For 10 crystals that contain aluminium I computed the density of states near the Fermi level and formation energy with LAK in VASP, and the results are collected in the table below. The mean atomic mass in the table is not a calculated result but follows directly from the formula.

| crystal | structure | DOS within 0.2 eV of the Fermi level (states/eV per atom) | mean atomic mass (u) | formation energy (eV/atom) |
|---|---|---|---|---|
| AlGa | CsCl type | 0.400 | 48.35 | 0.21 |
| MnAlMo | I4mm | 0.475 | 59.29 | 0.09 |
| Al3W2 | I4/mmm | 0.384 | 89.73 | 0.07 |
| AlCu | CsCl type | 0.311 | 45.26 | −0.14 |
| Al3WN2 | Imm2 | 0.378 | 48.80 | −0.18 |
| TiAl2Ag | P4/mmm | 0.451 | 52.43 | −0.21 |
| NbAl | WC type | 0.527 | 59.94 | −0.26 |
| TaAlB4 | Pmmm | 0.165 | 41.86 | −0.29 |
| AlRu | CsCl type | 0.776 | 64.03 | −0.75 |
| Al3SbN2 | P3m1 | 0.154 | 38.45 | −0.80 |

Of all the entries, AlRu shows the highest density of states near the Fermi level (0.776 states/eV per atom) and Al3SbN2 the lowest (0.154 states/eV per atom). As a rough rule in this table, the mean atomic mass is higher for crystals whose density of states near the Fermi level is higher, although not every pair follows it. The trend breaks for MnAlMo relative to Al3W2, where a higher density of states near the Fermi level (0.475 states/eV per atom rather than 0.384 states/eV per atom) comes with a mean atomic mass that is lower, namely 59.29 u rather than 89.73 u.